Calculated volume per atom and density of crystals that contain tungsten

The table below gives the volume per atom and density of 13 crystals that contain tungsten, calculated with PBE in VASP. The column of mean atomic mass follows directly from each formula rather than from the calculations.

| crystal | structure | mean atomic mass (u) | volume per atom (Å³) | density (g/cm³) |
|---|---|---|---|---|
| W2Si | I4/mcm | 131.9 | 14.66 | 14.94 |
| Ti2W3 | R-3m | 129.5 | 16.12 | 13.33 |
| W3Se | I4/mmm | 157.6 | 16.28 | 16.08 |
| AuW | P4/mmm | 190.4 | 16.62 | 19.02 |
| W2Se | P6/mmm | 148.9 | 17.54 | 14.10 |
| Ta5W3 | P-1 | 182.0 | 17.64 | 17.14 |
| WSiGe4 | P-3m1 | 83.7 | 17.78 | 7.82 |
| W3Si2 | Pm-3m | 121.5 | 17.84 | 11.31 |
| Rb2KWF6 | Fm-3m | 50.8 | 19.56 | 4.31 |
| PtWS3 | cubic perovskite | 95.0 | 20.05 | 7.87 |
| WSb | NiAs type | 152.8 | 21.84 | 11.62 |
| WH3Cl4 | R3m | 41.1 | 24.48 | 2.79 |
| PrW2I2 | P4/mmm | 152.5 | 26.44 | 9.58 |

Of the crystals listed, PrW2I2 has the largest volume per atom (26.44 Å³) and W2Si the smallest volume per atom (14.66 Å³). There is a general tendency for a higher density to be accompanied by a smaller volume per atom. One departure from the tendency involves Ta5W3 and Ti2W3. Although Ta5W3 has the higher density of the two, at 17.14 g/cm³ against 13.33 g/cm³, its volume per atom of 17.64 Å³ is larger than the 16.12 Å³ of Ti2W3. With a mean atomic mass of 182.0 u against 129.5 u for Ti2W3, Ta5W3 ends up the denser of the pair despite its larger volume per atom. Because density is mean atomic mass divided by volume per atom, the heavier atoms account for this entirely.